The density, formation energy and mean nearest-neighbour distance of crystals that contain nitrogen

For this report I calculated the density, formation energy and mean nearest-neighbour distance of 6 crystals that contain nitrogen with SCAN+rVV10, using VASP 6.6.1, and the results are collected in the table. Unlike the other columns, the mean atomic mass comes from the formula and not from the calculations.

| crystal | structure | mean atomic mass (u) | density (g/cm³) | formation energy (eV/atom) | mean nearest-neighbour distance (Å) |
|---|---|---|---|---|---|
| Ca2MgSbN | P4/mmm | 48.0 | 3.88 | -1.108 | 2.49 |
| GaBN2 | P-4m2 | 27.1 | 5.40 | -0.709 | 1.70 |
| Ca2MgAsN | P4/mmm | 38.7 | 3.37 | -1.177 | 2.42 |
| AlGaIn4N6 | P3m1 | 53.3 | 6.38 | -0.395 | 2.03 |
| Ca2MgPN | P4/mmm | 29.9 | 2.67 | -1.142 | 2.40 |
| AlTlPN | Pmc2_1 | 69.1 | 6.39 | -0.291 | 2.11 |

In general I found that a higher formation energy goes together with a higher density, but not in every case. An example that breaks the pattern is Ca2MgPN compared with Ca2MgAsN. Its formation energy (-1.142 eV/atom) is higher than that of Ca2MgAsN (-1.177 eV/atom), and still its density (2.67 g/cm³) is lower than the 3.37 g/cm³ of Ca2MgAsN. The density ranges from 2.67 g/cm³ for Ca2MgPN to 6.39 g/cm³ for AlTlPN. The crystals Ca2MgPN 2.67 g/cm³, Ca2MgAsN 3.37 g/cm³, Ca2MgSbN 3.88 g/cm³ differ only in one element, which moves down a group. Along this series the density increases every time. If I only take the 3 crystals that contain calcium, the mean density is 3.31 g/cm³. The other crystals give a mean of 6.06 g/cm³.